Elastic constant C13 and longitudinal speed of sound of crystals that contain lutetium

For 13 crystals that contain lutetium, elastic constant C13 and longitudinal speed of sound were calculated with PBEsol, using the unnamed code. The table gives the results.

```
crystal,C13 (GPa),longitudinal speed of sound (km/s)
Ba3Lu2O6 (I4/mmm),61.5,4.5
RbLuAsI (R3m),15.7,2.9
Lu3GaO6 (R-3),128.5,5.4
Lu3Sb2S (P-3m1),59.7,3.9
LuYV2O8 (I-4),105.9,6.3
LuRu3Si2 (P6/mmm),169.4,5.8
Lu4Zn2CuIr (R-3m),56.3,3.6
Lu5Y2GaN8 (P4/mmm),90.8,6.0
LuGa2InO6 (P-3m1),142.7,6.2
LuAl2GaO6 (R3),109.5,7.0
LuAlIn2O6 (R3),106.2,6.0
Lu2O3 (P-4m2),58.0,4.6
Lu2AlGaO6 (R3),124.3,6.1
```

Mostly, the longitudinal speed of sound is higher in crystals whose elastic constant C13 is higher. The tendency does not always hold. For LuRu3Si2, the elastic constant C13 is higher than for LuYV2O8 (169.4 GPa against 105.9 GPa), and still its longitudinal speed of sound is lower (5.8 km/s against 6.3 km/s). LuAl2GaO6 has the highest longitudinal speed of sound in the table, 7.0 km/s. RbLuAsI has the lowest, 2.9 km/s. Of the crystals listed, 3 contain aluminium. For them the longitudinal speed of sound averages 6.4 km/s. The remaining crystals average 4.9 km/s.